For 8 films with (001) faces we calculated the ionisation energy, electron affinity and band gap with LDA in CP2K 2026.2, and the table collects those values. Before these calculations, the crystal structures had already been relaxed with PBE.

| crystal | crystal structure | film | ionisation energy (eV) | electron affinity (eV) | band gap (eV) |
|---|---|---|---|---|---|
| Si(001) | Ia-3 | 10.0 Å, H-capped | 4.2 | 3.829 | 0.40 |
| Sc2AlN3(001) | Immm | 13.9 Å | 3.7 | 3.116 | 0.60 |
| AgCl(001) | rock salt | 16.8 Å | 5.9 | 5.262 | 0.65 |
| SiGe6(001) | C2/m | 9.2 Å, H-capped | 4.2 | 3.420 | 0.77 |
| ScGaO3(001) | C2/m | 17.6 Å | 6.9 | 4.595 | 2.34 |
| Al2O3(001) | C2/m | 16.5 Å | 6.9 | 4.224 | 2.65 |
| PbSeO3(001) | P2_1/m | 12.8 Å | 6.1 | 2.966 | 3.11 |
| ZrO2(001) | I4_1/amd | 5.4 Å | 6.2 | 2.884 | 3.34 |

For band gap, the two ends are ZrO2(001) at 3.34 eV and Si(001) at 0.40 eV. If you sort by band gap, you'll see that the ionisation energy mostly goes up along with it, so a larger band gap tends to come with a higher ionisation energy. Not every crystal fits, though. PbSeO3(001) has a band gap of 3.11 eV against 2.34 eV for ScGaO3(001), but its ionisation energy, at 6.1 eV, is lower than the 6.9 eV of ScGaO3(001). For the band gap, the 4 crystals that contain oxygen give a mean of 2.86 eV, and all the others a mean of 0.60 eV.